### Crystals of two elements and their computed Sommerfeld coefficient and maximum instantaneous d-shell moment

This table covers 16 crystals of two elements. The columns give Sommerfeld coefficient and maximum instantaneous d-shell moment, calculated with PBEsol+DMFT using w2dynamics 1.1.5 on the bands of Quantum ESPRESSO 7.5. All structures come from an earlier relaxation with PBEsol. DMFT describes the paramagnet at 600 K. No calculation was needed for the mean atomic mass. The formula gives it.

```
crystal	structure	Sommerfeld coefficient γ (mJ/(K²·mol of atoms))	max. instantaneous moment of a d shell (μB)	mean atomic mass (u)
Fe2S3	R-3c	0.990	1.61	42
Nb2C	CdI2 type	1.013	1.68	66
VC	Cmcm	1.411	1.75	31
Fe2Se3	R-3c	1.412	1.69	70
NbS	WC type	1.743	1.71	62
VPt2	Immm	2.033	1.90	147
Ni2Si	antifluorite	2.243	0.98	48
ZrTi	P-3m1	2.530	1.66	70
Cr5Ni	Cmmm	3.360	2.08	53
CrNi5	Cmmm	7.417	2.58	58
MnCo	R-3m	7.772	2.22	57
HfFe2	cubic Laves	9.274	1.93	97
NiAg	P4/mmm	10.755	1.00	83
Co3Ni2	P-3m1	13.069	1.61	59
Co3Ni5	P2/m	20.465	1.69	59
MnAl	CsCl type	21.720	2.57	41
```

The Sommerfeld coefficient and the maximum instantaneous d-shell moment show no clear relation in this table. The mean Sommerfeld coefficient is 13.769 mJ/(K²·mol of atoms) among the 3 crystals that contain cobalt. It is 5.069 mJ/(K²·mol of atoms) among the others.